# Computed densities of states near the Fermi level, crystals of space group Fddd

The table lists the densities of states near the Fermi level of 6 crystals of space group Fddd, calculated with PBEsol in VASP 6.6.1. The crystal structures were relaxed beforehand with a different method, PBE. Unlike the other columns, the mean atomic mass is fixed by the formula alone.

```
crystal  mean atomic mass (u)  DOS within 0.2 eV of the Fermi level (states/eV per atom)
TiGe2                    64.4                                                       0.37
HfSi2                    78.2                                                       0.31
TaSi2                    79.0                                                       0.29
VSi2                     35.7                                                       0.50
TiSi2                    34.7                                                       0.37
NbSi2                    49.7                                                       0.32
```

Of all entries, VSi2 has the highest density of states near the Fermi level (0.50 states/eV per atom). The lowest belongs to TaSi2 (0.29 states/eV per atom). The mean atomic mass and the density of states near the Fermi level tend to move in opposite directions. Where the mean atomic mass is higher, the density of states near the Fermi level is mostly lower. The tendency does not hold for TiGe2 and NbSi2. Although TiGe2 has the higher mean atomic mass, 64.4 u against 49.7 u, its density of states near the Fermi level of 0.37 states/eV per atom is higher than the 0.32 states/eV per atom of NbSi2.